Table of formation energies for crystals of space group Imm2

The table below gives the formation energies of 10 crystals of space group Imm2, as calculated with PBEsol in VASP. Unlike the other columns, the mean atomic mass follows from the formula and not from the calculations.

| crystal | mean atomic mass (u) | formation energy (eV/atom) |
|---|---|---|
| TaReTe2S2 | 114.4 | -0.577 |
| Ta3CN2 | 97.1 | -1.022 |
| Cd2HgS3 | 86.9 | -0.469 |
| Ge2Sn3C | 85.6 | 0.365 |
| Sc2Al2GaSb5 | 82.2 | -0.191 |
| Nb2TeC | 81.4 | -0.065 |
| TaNb2P3 | 76.6 | -1.074 |
| HfMo4CN4 | 63.0 | -0.607 |
| Si5Ge2Sn2C | 53.5 | 0.304 |
| CrOsW2O12 | 50.1 | -1.693 |

The formation energy ranges from -1.693 eV/atom for CrOsW2O12 to 0.365 eV/atom for Ge2Sn3C. In this table, the formation energy does not follow the mean atomic mass in any clear way. Similar values of mean atomic mass, 86.9 u for Cd2HgS3 and 85.6 u for Ge2Sn3C, go here with clearly different formation energies: -0.469 eV/atom and 0.365 eV/atom.